For each of 16 crystals that contain germanium, the table gives the reflectance at 589 nm and band gap as calculated with r2SCAN+rVV10 in VASP 6.6.1.

| crystal | reflectance at 589 nm (%) | band gap (eV) |
|---|---|---|
| HgGeSe (P3m1) | 48.24 | 0.000 |
| CdGeSe (P3m1) | 69.70 | 0.000 |
| ZnGeSe (P3m1) | 68.91 | 0.000 |
| PdGeTe3 (C2/m) | 47.75 | 0.254 |
| In2Ge2O5 (P-3m1) | 25.89 | 0.459 |
| Lu2Ge2O5 (P-3m1) | 22.34 | 0.732 |
| PdGeO3 (C2/m) | 17.11 | 0.837 |
| Sc2Ge2O5 (P-3m1) | 22.32 | 1.093 |
| PdGeS3 (C2/m) | 32.66 | 1.315 |
| Mg2ZnGe3O6 (Pm) | 23.04 | 1.372 |
| GePb5O8 (P-1) | 20.87 | 2.627 |
| GeSn3O6 (R3) | 14.52 | 2.857 |
| GeSnO3 (R-3) | 14.05 | 2.978 |
| Ge2O3 (R-3) | 13.16 | 3.139 |
| Ge3SnO6 (R3) | 13.52 | 3.203 |
| GeH4 (P2_12_12_1) | 6.88 | 6.345 |

Crystals with a higher reflectance at 589 nm mostly have a smaller band gap. Against this trend, PdGeS3 has a band gap of 1.315 eV, which is larger than the 0.732 eV of Lu2Ge2O5, although its reflectance at 589 nm of 32.66 % is higher than the 22.34 % of Lu2Ge2O5. Another exception concerns Mg2ZnGe3O6 and PdGeO3: Mg2ZnGe3O6 has the higher reflectance at 589 nm (23.04 % against 17.11 %), yet its band gap of 1.372 eV is larger than the 0.837 eV of PdGeO3. Along ZnGeSe 68.91 %, CdGeSe 69.70 %, HgGeSe 48.24 %, where one element moves down its group, the reflectance at 589 nm follows no steady trend. Crystals that contain selenium (3 of them) average 62.28 % in reflectance at 589 nm, while the others average 21.09 %.